The table below lists the Debye temperature, lattice parameter a and shear modulus of 11 crystals of the Cu3Au type, all calculated with EAM in LAMMPS.

<table>
<tr><th>crystal</th><th>elastic Debye temperature (K)</th><th>a (Å)</th><th>shear modulus (GPa)</th></tr>
<tr><td>Ni3Cu</td><td>450</td><td>3.5436</td><td>81.95</td></tr>
<tr><td>Co3Pd</td><td>359</td><td>3.6611</td><td>58.64</td></tr>
<tr><td>Co3Pt</td><td>302</td><td>3.6201</td><td>54.65</td></tr>
<tr><td>Fe3Pd</td><td>325</td><td>3.7013</td><td>46.09</td></tr>
<tr><td>AgPd3</td><td>261</td><td>3.9296</td><td>43.01</td></tr>
<tr><td>Fe3Au</td><td>267</td><td>3.7262</td><td>40.82</td></tr>
<tr><td>Ag3Pd</td><td>242</td><td>4.0283</td><td>36.65</td></tr>
<tr><td>Au3Pd</td><td>183</td><td>4.0324</td><td>33.55</td></tr>
<tr><td>AgAu3</td><td>180</td><td>4.0658</td><td>32.22</td></tr>
<tr><td>AlAu3</td><td>173</td><td>4.0787</td><td>26.21</td></tr>
<tr><td>Ag3Pb</td><td>156</td><td>4.3309</td><td>17.36</td></tr>
</table>

There is a tendency, rather than a strict rule, for a higher Debye temperature to accompany a higher shear modulus. One case running against this is Fe3Pd, whose Debye temperature (325 K) exceeds that of Co3Pt (302 K) while its shear modulus (46.09 GPa) is lower than that of Co3Pt (54.65 GPa). The mean shear modulus is 32.31 GPa among the 4 crystals that contain silver and 48.84 GPa among those that do not. Of the crystals listed, Ni3Cu has the highest shear modulus (81.95 GPa) and Ag3Pb the lowest (17.36 GPa).